**Densities of states near the Fermi level for crystals of three elements**

For 15 crystals of three elements I ran HSE06 calculations in the unnamed code. The table gives the resulting densities of states near the Fermi level. The structures were relaxed beforehand with r2SCAN. Unlike the other columns, the mean atomic mass needs no calculation. The formula gives it.

| crystal | structure | mean atomic mass (u) | DOS within 0.2 eV of the Fermi level (states/eV per atom) |
|---|---|---|---|
| WSi2C3 | P3m1 | 46.01 | 0.201 |
| Ti3AlCu2 | P4/mmm | 49.61 | 0.745 |
| Ti2WSi6 | C222 | 49.79 | 0.216 |
| ZrCu2Si2 | I4/mmm | 54.90 | 0.204 |
| MoSiGe | F222 | 65.55 | 0.119 |
| Al3Ni2Pt | P4/mmm | 65.57 | 0.296 |
| Cu4PdSn | F-43m | 79.89 | 0.405 |
| CaCu2Sn2 | I4/mmm | 80.92 | 0.280 |
| Ta2NbN3 | Amm2 | 82.80 | 0.024 |
| Ta3CN2 | Amm2 | 97.15 | 0.165 |
| BaRu2As2 | I4/mmm | 97.86 | 0.253 |
| In4NiPd | P4/mmm | 104.07 | 0.353 |
| In5Sb4As | R3m | 113.61 | 0.025 |
| InNiAu2 | I-4m2 | 141.86 | 0.334 |
| Ta2NbW5 | I4/mmm | 171.75 | 0.394 |

Ti3AlCu2 has the highest density of states near the Fermi level in the table, 0.745 states/eV per atom. Ta2NbN3 has the lowest, 0.024 states/eV per atom. I find no clear relation between the mean atomic mass and the density of states near the Fermi level in this table. The 4 crystals that contain copper have a mean density of states near the Fermi level of 0.409 states/eV per atom. The others average 0.216 states/eV per atom.